## Single layers: density of states near the Fermi level and mean nearest-neighbour distance

The table lists the density of states near the Fermi level and mean nearest-neighbour distance of 17 single layers, calculated with GFN1-xTB in tblite.

```
crystal      DOS within 0.2 eV of the Fermi level (states/eV per atom)  mean nearest-neighbour distance (Å)
ZrWSe2S2                                                         0.962                                2.470
Nb2MoSe2S4                                                       1.029                                2.451
NbMo2Se3S3                                                       0.731                                2.476
NbW3S8                                                           0.505                                2.412
TaWMo2Se8                                                        0.443                                2.534
TaMo3Se8                                                         0.606                                2.554
ReWMo2Se8                                                        0.364                                2.538
ReMo3S8                                                          0.297                                2.442
NbW3Se8                                                          0.515                                2.519
Nb3TeS5                                                          1.534                                2.465
TaNbMo2Se8                                                       0.650                                2.542
TaMo3S8                                                          0.626                                2.447
ZrNbWS6                                                          0.606                                2.440
WS2                                                              0.290                                2.417
CuPt3Se4                                                         0.337                                2.447
NbMo2TeSeS4                                                      0.492                                2.472
Nb2MoSeS5                                                        1.044                                2.443
```

Density of states near the Fermi level ranges from 0.290 states/eV per atom for WS2 to 1.534 states/eV per atom for Nb3TeS5. Mean nearest-neighbour distance does not follow density of states near the Fermi level in any clear way across these crystals. For the 9 crystals that contain niobium, the mean density of states near the Fermi level is 0.790 states/eV per atom, against 0.491 states/eV per atom for the others.